### Maximum zone-centre phonon frequency without LO shift, density, formation energy and minimum optical phonon frequency of crystals of four elements

The following table contains calculated values of the maximum zone-centre phonon frequency without LO shift, density, formation energy and minimum optical phonon frequency for 11 crystals of four elements. The calculations were carried out in SevenNet 0.13.0 with SevenNet-l3i5.

| crystal | structure | max. phonon at Γ, no LO shift (cm⁻¹) | density (g/cm³) | formation energy (eV/atom) | min. optical phonon at Γ (cm⁻¹) |
|---|---|---|---|---|---|
| Ni6Ir2Si3Ge | Pm | 420.46 | 10.11 | −0.498 | 69.3 |
| YMg2PO2 | I4/mmm | 420.94 | 3.69 | −2.154 | −93.0 |
| TiNi2IrSi4 | Pm | 444.57 | 7.54 | −0.494 | 96.0 |
| AlAg2BSe4 | I-4 | 563.96 | 5.25 | −0.354 | 30.8 |
| ScAlIn2O6 | R-3 | 645.22 | 5.71 | −2.323 | 107.5 |
| Sr4NbBiO8 | C2/m | 660.59 | 5.50 | −2.436 | −209.1 |
| TaAlSn2O6 | P4/mmm | 720.59 | 7.26 | −2.130 | −127.2 |
| La2LuAlO6 | P4/mmm | 784.00 | 7.30 | −3.211 | −213.2 |
| CaCdSi2O6 | C2/c | 1014.92 | 3.97 | −2.543 | 74.3 |
| ScInSi2O7 | C2 | 1101.63 | 4.08 | −2.700 | 120.6 |
| LaIn3B4O12 | R32 | 1236.30 | 5.00 | −2.300 | −32.2 |

The lowest maximum zone-centre phonon frequency without LO shift is obtained for Ni6Ir2Si3Ge, with 420.46 cm⁻¹, and the highest for LaIn3B4O12, with 1236.30 cm⁻¹. A higher formation energy tends to go with a lower maximum zone-centre phonon frequency without LO shift in this table. LaIn3B4O12 and La2LuAlO6 run against this tendency. Although LaIn3B4O12 has the higher formation energy (−2.300 eV/atom, compared with −3.211 eV/atom for La2LuAlO6), its maximum zone-centre phonon frequency without LO shift of 1236.30 cm⁻¹ is higher than the 784.00 cm⁻¹ of La2LuAlO6. For the 3 crystals that contain indium, the mean maximum zone-centre phonon frequency without LO shift is 994.38 cm⁻¹. For the remaining crystals it is 628.75 cm⁻¹. For ScAlIn2O6 and LaIn3B4O12, the formation energy is almost equal (−2.323 eV/atom and −2.300 eV/atom), while the maximum zone-centre phonon frequency without LO shift is clearly not (645.22 cm⁻¹ and 1236.30 cm⁻¹). A negative entry in the phonon frequency table stands for an imaginary frequency. Where one occurs, the structure is regarded as not stable in this form.